**Table of density of states near the Fermi level and mean nearest-neighbour distance for crystals that contain silver**

The table lists the density of states near the Fermi level and mean nearest-neighbour distance of 7 crystals that contain silver, calculated with PBE+D3 in VASP 6.6.1.

| crystal | DOS within 0.2 eV of the Fermi level (states/eV per atom) | mean nearest-neighbour distance (Å) |
|---|---|---|
| LaAg (CsCl type) | 1.10 | 3.29 |
| Ca4Li2CdAg (R-3m) | 0.92 | 3.26 |
| AgBi (P4/mmm) | 0.39 | 3.18 |
| AgInTe2 (R3m) | 0.18 | 2.76 |
| Li2AgSn2 (I4_1/amd) | 0.24 | 2.74 |
| Zn2AgAu (Heusler) | 0.24 | 2.73 |
| SrAg2Si2 (I4/mmm) | 0.28 | 2.64 |

As a rule, a larger mean nearest-neighbour distance goes with a higher density of states near the Fermi level, though not in every case. AgInTe2 and SrAg2Si2 run against this tendency. Although the mean nearest-neighbour distance of AgInTe2 is larger, 2.76 Å as against 2.64 Å, its density of states near the Fermi level (0.18 states/eV per atom) is lower than that of SrAg2Si2 (0.28 states/eV per atom). The density of states near the Fermi level is highest for LaAg (1.10 states/eV per atom) and lowest for AgInTe2 (0.18 states/eV per atom).